# Calculated work function and density of states near the Fermi level of films with (110) faces

Below are 11 films with (110) faces. Their work function and density of states near the Fermi level come from calculations with PBEsol in the unnamed code.

```
crystal          crystal structure                     film  work function (eV)  DOS within 0.2 eV of the Fermi level (states/eV per atom)
AgAu5(110)                    C2/m                   10.9 Å                 5.0                                                        0.3
BeNi(110)                CsCl type                    7.3 Å                 5.2                                                        0.5
Li3Zn2Ag5(110)                   –  11 Å, Zn at the surface                 4.4                                                        0.4
Al2GaCo3(110)               P4/mmm                    6.0 Å                 4.9                                                        0.9
TiNbAl2Ag4(110)                  –   8 Å, Nb at the surface                 4.4                                                        0.8
Cr3Te4(110)                   C2/m                    3.7 Å                 4.6                                                        0.5
Zr3Hf2C5(110)                    –   8 Å, Hf at the surface                 3.8                                                        0.5
Zr2Cu(110)                    C2/m                    9.0 Å                 3.4                                                        1.2
Ti2ZnSn(110)                  Pmmm                    7.1 Å                 4.2                                                        1.3
NiPd(110)                        –   9 Å, Pd at the surface                 5.1                                                        1.6
Al3NiRu(110)                  I4mm                    6.5 Å                 4.7                                                        0.5
```

In the table, the work function ranges from 3.4 eV for Zr2Cu(110) to 5.2 eV for BeNi(110). So BeNi(110) has the largest work function and Zr2Cu(110) the smallest work function. In this table, the work function and the density of states near the Fermi level do not seem to be related.